### Table of density of states near the Fermi level and work function for films with (10-10) faces

This table holds the density of states near the Fermi level and work function that I calculated for 17 films with (10-10) faces. The calculations were done with LDA in VASP 6.6.1. The geometries had been relaxed with PBEsol before I ran these calculations.

| crystal | crystal structure | film | DOS within 0.2 eV of the Fermi level (states/eV per atom) | work function (eV) |
|---|---|---|---|---|
| HfTiN2(10-10) | P-3m1 | 5.3 Å | 0.30 | 4.236 |
| Cu(10-10) | hcp | 8.7 Å | 0.36 | 4.958 |
| Nb2CN(10-10) | P-3m1 | 10.4 Å | 0.39 | 3.816 |
| PtTe2(10-10) | CdI2 type | 14.0 Å | 0.40 | 5.046 |
| Ta2NbCN2(10-10) | – | 9 Å, C at the surface | 0.42 | 4.916 |
| LuAl3(10-10) | P6_3/mmc | 10.5 Å | 0.44 | 3.736 |
| Ta2NbPN2(10-10) | – | 9 Å, P at the surface | 0.45 | 5.132 |
| Pt2SnPb(10-10) | – | 7 Å, Pb at the surface | 0.46 | 4.210 |
| PdPt2Sn6(10-10) | P-3m1 | 3.9 Å | 0.49 | 4.754 |
| Co2NiSi6(10-10) | P-3m1 | 6.5 Å | 0.49 | 5.078 |
| CaNi2Si(10-10) | P6_3/mmc | 10.3 Å | 0.55 | 3.866 |
| Mn5Pd3Pt2Ge5(10-10) | – | 10 Å, Pt at the surface | 0.56 | 5.031 |
| Nb2C(10-10) | CdI2 type | 13.5 Å | 0.67 | 3.557 |
| VP(10-10) | NiAs type | 10.7 Å | 0.88 | 4.992 |
| AuPt(10-10) | R-3m | 6.5 Å | 1.01 | 5.916 |
| PdPt(10-10) | – | 9 Å, Pt at the surface | 1.52 | 6.014 |
| La(10-10) | hcp | 6.3 Å | 2.10 | 3.228 |

The largest value of work function in this set, 6.014 eV, is that of PdPt(10-10). The smallest, 3.228 eV, is that of La(10-10). No clear connection between the density of states near the Fermi level and the work function shows up in these results.